The table lists the volume per atom and basal-plane lattice thermal conductivity at 300 K of 11 crystals that contain aluminium. All values were calculated with r2SCAN in the unnamed code.

| crystal | volume per atom (Å³) | basal-plane lattice thermal conductivity at 300 K (W/(m K)) |
|---|---|---|
| Al2In3As5 (I-4m2) | 26.102 | 18.67 |
| AlGaSbAs (P3m1) | 25.896 | 24.84 |
| Al5InSb6 (P3m1) | 30.363 | 26.41 |
| Al3Ga3Sb5As (P3m1) | 28.032 | 28.39 |
| Al5InAs6 (P3m1) | 23.756 | 41.55 |
| Al3GaIn2P6 (P3m1) | 22.162 | 44.49 |
| Al3GaInP5 (R3m) | 21.481 | 45.76 |
| Al5GaSb6 (P3m1) | 29.368 | 46.43 |
| Al5InP6 (P3m1) | 21.365 | 56.23 |
| AlGa3InN5 (R3m) | 11.984 | 86.75 |
| Al5InN6 (P3m1) | 11.210 | 142.54 |

- The basal-plane lattice thermal conductivity at 300 K ranges from 18.67 W/(m K) for Al2In3As5 to 142.54 W/(m K) for Al5InN6.
- A larger volume per atom usually goes with a lower basal-plane lattice thermal conductivity at 300 K here. This is a tendency, not a strict rule.
- Al5GaSb6 and AlGaSbAs do not fit the tendency. The volume per atom is 29.368 Å³ for Al5GaSb6 and 25.896 Å³ for AlGaSbAs. The basal-plane lattice thermal conductivity at 300 K is 46.43 W/(m K) for Al5GaSb6 and 24.84 W/(m K) for AlGaSbAs, so the basal-plane lattice thermal conductivity at 300 K of Al5GaSb6 is higher.
- The mean basal-plane lattice thermal conductivity at 300 K is 28.36 W/(m K) for the 4 crystals that contain arsenic. It is 64.09 W/(m K) for the remaining ones.